**Crystals of space group P-6m2 that contain nitrogen: Fermi velocity and volume per atom**

For each of 6 crystals of space group P-6m2 that contain nitrogen, the table shows the Fermi velocity and volume per atom. These figures were computed with optB88-vdW, using SIESTA 5.4.2.

| crystal | mean Fermi velocity (×10⁵ m/s) | volume per atom (Å³) |
|---|---|---|
| TaWN2 | 5.2 | 10.71 |
| ZnSiN2 | 4.7 | 11.93 |
| ZrNbN2 | 4.1 | 11.48 |
| ZnGeN2 | 3.0 | 13.55 |
| ZnSnN2 | 2.6 | 15.64 |
| In2PN | 2.2 | 25.48 |

The volume per atom is largest for In2PN, at 25.48 Å³, and smallest for TaWN2, at 10.71 Å³. There is a broad trend in the table. A higher Fermi velocity tends to go with a smaller volume per atom, though not in every case. ZnSiN2 and ZrNbN2 go against this. Although ZnSiN2 has the higher Fermi velocity of the two (4.7 ×10⁵ m/s and 4.1 ×10⁵ m/s), its volume per atom of 11.93 Å³ is larger than the 11.48 Å³ of ZrNbN2.